### The Young's modulus and elastic constant C13 of crystals that contain manganese

Calculations with MACE-MPA-0 in MACE give the Young's modulus and elastic constant C13 of 8 crystals that contain manganese, collected in the table.

```
crystal,Young's modulus (GPa),C13 (GPa)
MnCuHg2 (P4/mmm),57,79
Mn3Al5Cu3Hg (P4mm),94,101
Mn3FeGe4 (R3),175,59
Mn2Co2SiGe (P-6m2),183,59
HfMn4Al8 (I4/mmm),189,49
Mn2AlInCo4 (R-3m),208,77
Mn3Zn2Cr3C2 (P4mm),209,91
MnFeCo9Pt (P3m1),214,83
```

The highest Young's modulus belongs to MnFeCo9Pt (214 GPa), the lowest to MnCuHg2 (57 GPa). The Young's modulus and the elastic constant C13 show no clear relation in this table. Averaged over the 3 crystals that contain cobalt, the Young's modulus is 202 GPa. The remaining crystals average 145 GPa.